Calculations with PW91 in FLEUR supplied the density of states near the Fermi level, degree of spin polarisation near the Fermi level and net spin moment per atom shown below for 18 crystals that contain manganese. Before these calculations, the structures were relaxed with PBE.

```json
[
  {"crystal": "MnCo2Ge", "structure": "Heusler", "DOS within 0.2 eV of the Fermi level (states/eV per atom)": 0.330, "degree of spin polarisation (%)": 96.70, "net moment per atom (μB)": 1.25},
  {"crystal": "Mn2Co2N", "structure": "Cmmm", "DOS within 0.2 eV of the Fermi level (states/eV per atom)": 0.702, "degree of spin polarisation (%)": 29.85, "net moment per atom (μB)": 1.40},
  {"crystal": "MnGaCo2", "structure": "Heusler", "DOS within 0.2 eV of the Fermi level (states/eV per atom)": 0.582, "degree of spin polarisation (%)": 69.81, "net moment per atom (μB)": 1.03},
  {"crystal": "MnZnPd2", "structure": "Pmmm", "DOS within 0.2 eV of the Fermi level (states/eV per atom)": 0.307, "degree of spin polarisation (%)": 15.78, "net moment per atom (μB)": 1.10},
  {"crystal": "MnFeCo6", "structure": "P4/mmm", "DOS within 0.2 eV of the Fermi level (states/eV per atom)": 1.457, "degree of spin polarisation (%)": 18.15, "net moment per atom (μB)": 1.62},
  {"crystal": "BaMnSb2", "structure": "I4/mmm", "DOS within 0.2 eV of the Fermi level (states/eV per atom)": 0.818, "degree of spin polarisation (%)": 17.25, "net moment per atom (μB)": 1.03},
  {"crystal": "MnFeB", "structure": "Fmmm", "DOS within 0.2 eV of the Fermi level (states/eV per atom)": 1.027, "degree of spin polarisation (%)": 16.52, "net moment per atom (μB)": 0.90},
  {"crystal": "Mn2Fe2N", "structure": "Cmmm", "DOS within 0.2 eV of the Fermi level (states/eV per atom)": 1.085, "degree of spin polarisation (%)": 2.65, "net moment per atom (μB)": 1.71},
  {"crystal": "MnInNi2", "structure": "Heusler", "DOS within 0.2 eV of the Fermi level (states/eV per atom)": 0.688, "degree of spin polarisation (%)": 34.50, "net moment per atom (μB)": 1.06},
  {"crystal": "SrMnPb2", "structure": "I4/mmm", "DOS within 0.2 eV of the Fermi level (states/eV per atom)": 0.794, "degree of spin polarisation (%)": 15.29, "net moment per atom (μB)": 0.93},
  {"crystal": "LaMnPb2", "structure": "I4/mmm", "DOS within 0.2 eV of the Fermi level (states/eV per atom)": 0.804, "degree of spin polarisation (%)": 19.23, "net moment per atom (μB)": 0.97},
  {"crystal": "Mn3Co3Ge2", "structure": "Amm2", "DOS within 0.2 eV of the Fermi level (states/eV per atom)": 1.112, "degree of spin polarisation (%)": 13.16, "net moment per atom (μB)": 1.03},
  {"crystal": "MnFeB2", "structure": "Amm2", "DOS within 0.2 eV of the Fermi level (states/eV per atom)": 0.540, "degree of spin polarisation (%)": 28.55, "net moment per atom (μB)": 0.80},
  {"crystal": "Mn3Ru3Ge2", "structure": "Amm2", "DOS within 0.2 eV of the Fermi level (states/eV per atom)": 0.912, "degree of spin polarisation (%)": 12.86, "net moment per atom (μB)": 0.93},
  {"crystal": "Mn6Cd2CN", "structure": "P4/mmm", "DOS within 0.2 eV of the Fermi level (states/eV per atom)": 0.737, "degree of spin polarisation (%)": 21.86, "net moment per atom (μB)": 1.80},
  {"crystal": "MnIr3N", "structure": "Pm-3m", "DOS within 0.2 eV of the Fermi level (states/eV per atom)": 0.843, "degree of spin polarisation (%)": 6.68, "net moment per atom (μB)": 0.94},
  {"crystal": "Mn2Sb", "structure": "P4/nmm", "DOS within 0.2 eV of the Fermi level (states/eV per atom)": 0.932, "degree of spin polarisation (%)": 43.84, "net moment per atom (μB)": 1.82},
  {"crystal": "MnB", "structure": "Pnma", "DOS within 0.2 eV of the Fermi level (states/eV per atom)": 0.509, "degree of spin polarisation (%)": 28.22, "net moment per atom (μB)": 0.92}
]
```

The net spin moment per atom and the degree of spin polarisation near the Fermi level show no clear relation in this table. The 3 crystals that contain boron have a mean net spin moment per atom of 0.87 μB, against 1.24 μB for the others.